Below are 7 crystals that contain chromium. Their Fermi velocity and density were calculated using AM05 as implemented in VASP 6.6.1.

| crystal | structure | mean Fermi velocity (×10⁵ m/s) | density (g/cm³) |
|---|---|---|---|
| CrSi | P6_3/mmc | 2.10 | 4.033 |
| CrWN2 | Imm2 | 3.08 | 12.070 |
| TaCrCN | R3m | 3.37 | 11.018 |
| CrSi | CsCl type | 3.39 | 5.816 |
| CrInCN | P4/mmm | 3.41 | 7.186 |
| CrN | WC type | 3.47 | 7.020 |
| CrMoN2 | P-3m1 | 4.55 | 8.288 |

In this table there is no clear relation between density and Fermi velocity. The highest Fermi velocity belongs to CrMoN2 (4.55 ×10⁵ m/s), the lowest Fermi velocity to CrSi (P6_3/mmc) (2.10 ×10⁵ m/s).